The Young's modulus, mean nearest-neighbour distance, elastic constant C33 and elastic constant C12 of crystals of space group R-3m that contain nitrogen

In this table you will find 13 crystals of space group R-3m that contain nitrogen. I computed their Young's modulus, mean nearest-neighbour distance, elastic constant C33 and elastic constant C12 with PET-OMAD-S, running UPET 0.3.1.

| crystal | Young's modulus (GPa) | mean nearest-neighbour distance (Å) | C33 (GPa) | C12 (GPa) |
|---|---|---|---|---|
| SiGe3Sn2N8 | 342 | 1.9666 | 513 | 140.4 |
| MgGeN2 | 363 | 2.0790 | 445 | 115.7 |
| HfTi4N5 | 397 | 2.1231 | 427 | 134.1 |
| Sc4AlN5 | 372 | 2.1847 | 437 | 104.4 |
| Sc2AlInN4 | 293 | 2.1867 | 409 | 125.8 |
| YAlN2 | 245 | 2.1972 | 423 | 152.5 |
| Hf2Nb3N5 | 382 | 2.2034 | 417 | 156.2 |
| Sc2GaInN4 | 230 | 2.2121 | 368 | 140.6 |
| Zr2Nb3N5 | 327 | 2.2136 | 358 | 143.2 |
| ScGaIn2N4 | 244 | 2.2252 | 357 | 148.2 |
| Zr2Hf3N5 | 371 | 2.2398 | 389 | 140.5 |
| Hf5C2N3 | 409 | 2.2570 | 428 | 130.4 |
| Y6ScGaN8 | 229 | 2.3524 | 322 | 123.7 |

If I compare two crystals from the table, the one with the larger mean nearest-neighbour distance more often than not has the lower elastic constant C33. I would point to Hf5C2N3 and Sc2AlInN4 as a case that goes against this. Although Hf5C2N3 has the larger mean nearest-neighbour distance (2.2570 Å, compared with 2.1867 Å), its elastic constant C33 (428 GPa) is higher than that of Sc2AlInN4 (409 GPa). Of the crystals in the table, Y6ScGaN8 has the largest mean nearest-neighbour distance (2.3524 Å) and SiGe3Sn2N8 the smallest (1.9666 Å).